The table lists the defect formation energy and density of states near the Fermi level of 8 point defects in crystals that contain aluminium, calculated with r2SCAN in the unnamed plane-wave code.

<table>
<tr><th>crystal</th><th>crystal structure</th><th>defect</th><th>defect formation energy (eV)</th><th>DOS within 0.4 eV of the Fermi level (states/eV per atom)</th></tr>
<tr><td>Al10WMo</td><td>P312</td><td>Al vacancy (site 4 of 5), cell of 35 atoms</td><td>2.072</td><td>0.3</td></tr>
<tr><td>AlW2N</td><td>P6_3/mmc</td><td>Al vacancy, cell of 31 atoms</td><td>1.853</td><td>0.5</td></tr>
<tr><td>Nb2AlC</td><td>P6_3/mmc</td><td>C interstitial, cell of 33 atoms</td><td>0.861</td><td>0.4</td></tr>
<tr><td>AlIr</td><td>P3m1</td><td>Al vacancy (site 3 of 4), −3% biaxial strain in the (0001) plane, cell of 31 atoms</td><td>0.601</td><td>0.5</td></tr>
<tr><td>Al4CuPt</td><td>R-3m</td><td>Cu interstitial, cell of 25 atoms</td><td>−0.203</td><td>0.3</td></tr>
<tr><td>Al2RuB6</td><td>R-3m</td><td>B vacancy, cell of 35 atoms</td><td>−0.484</td><td>0.2</td></tr>
<tr><td>MgAl3B8</td><td>Pmmm</td><td>Mg-on-Al antisite (site 2 of 2), cell of 48 atoms</td><td>−0.704</td><td>0.1</td></tr>
<tr><td>AlSi2O6</td><td>C222</td><td>H interstitial, cell of 37 atoms</td><td>−1.591</td><td>0.5</td></tr>
</table>

Extremes of defect formation energy: maximum 2.072 eV (the Al vacancy in Al10WMo), minimum −1.591 eV (the H interstitial in AlSi2O6). Within this set, the defect formation energy gives no useful indication of the density of states near the Fermi level. The defect energies given are for neutral defects, with atoms exchanged with the pure elements.